Using PET-MAD-S 1.6+D3(BJ) as implemented in UPET, the surface energy and mean nearest-neighbour distance of 9 films with (11-20) faces were calculated. The results are shown below.

| crystal | crystal structure | film | surface energy (J/m²) | mean nearest-neighbour distance (Å) |
|---|---|---|---|---|
| GaInSb2(11-20) | P3m1 | 4.5 Å | 0.5 | 2.65 |
| HgSe(11-20) | wurtzite | 4.4 Å | 0.3 | 2.56 |
| ZnInAsSe(11-20) | R3m | 16.7 Å | 0.6 | 2.47 |
| SrPbF4(11-20) | R-3m | 6.3 Å | 0.6 | 2.44 |
| NaS(11-20) | P6_3/mmc | 4.5 Å | 0.6 | 2.42 |
| AlGaIn2P4(11-20) | P3m1 | 8.1 Å | 0.8 | 2.39 |
| RbLaF4(11-20) | R-3m | 8.3 Å | 0.6 | 2.39 |
| CaGa2P2(11-20) | P6_3/mmc | 3.9 Å | 0.9 | 2.38 |
| AlGa3As3P(11-20) | R3m | 4.0 Å | 0.7 | 2.36 |

The surface energy is highest for CaGa2P2(11-20) and lowest for HgSe(11-20), with values of 0.9 J/m² and 0.3 J/m². Taken as a whole, the table shows a tendency for the surface energy to be lower in crystals whose mean nearest-neighbour distance is larger. For GaInSb2(11-20) (mean nearest-neighbour distance 2.65 Å, surface energy 0.5 J/m²) and HgSe(11-20) (mean nearest-neighbour distance 2.56 Å, surface energy 0.3 J/m²), the tendency fails: the larger mean nearest-neighbour distance belongs to GaInSb2(11-20), yet its surface energy is higher. Averaged over the 3 crystals that contain phosphorus, the surface energy is 0.8 J/m², compared with 0.5 J/m² for the rest.